## Computed minimum direct gaps of crystals that contain zinc

We calculate the minimum direct gaps of 12 crystals that contain zinc with HSE06 in VASP 6.6.1 and collect the values in the table below. We take the crystal structures from an earlier relaxation with PBEsol. Unlike the other columns, the mean atomic mass follows directly from the formula.

```
crystal             minimum direct gap (eV)  mean atomic mass (u)
HgZnTe2 (P3m1)                        0.823                   130
Zn2HgTe2Se (I-4m2)                    1.117                   111
ZnCdHgTe3 (Imm2)                      1.119                   127
Zn5TeS4 (R3m)                         1.159                    58
CaZn2As2 (P-3m1)                      1.363                    64
ZnCd3Te4 (P-43m)                      1.743                   114
ZnTe (wurtzite)                       2.295                    96
Zn2CdS3 (P3m1)                        2.677                    57
BaZnO2 (P3_121)                       3.995                    59
Mg5ZnO6 (Cmmm)                        5.649                    24
Zn3P2O8 (P2_1/c)                      5.707                    30
SrZnF4 (P4/mmm)                       6.535                    38
```

HgZnTe2 shows the smallest minimum direct gap, 0.823 eV, and SrZnF4 the largest, 6.535 eV. A larger minimum direct gap tends to go with a lower mean atomic mass. Compare ZnTe with Zn5TeS4: ZnTe has the larger minimum direct gap (2.295 eV versus 1.159 eV) but the higher mean atomic mass (96 u versus 58 u). Likewise, SrZnF4 shows a larger minimum direct gap than Mg5ZnO6 (6.535 eV versus 5.649 eV) and still has a mean atomic mass (38 u) that is higher than that of Mg5ZnO6 (24 u). The 3 crystals that contain oxygen have a mean minimum direct gap of 5.117 eV, the others one of 2.092 eV.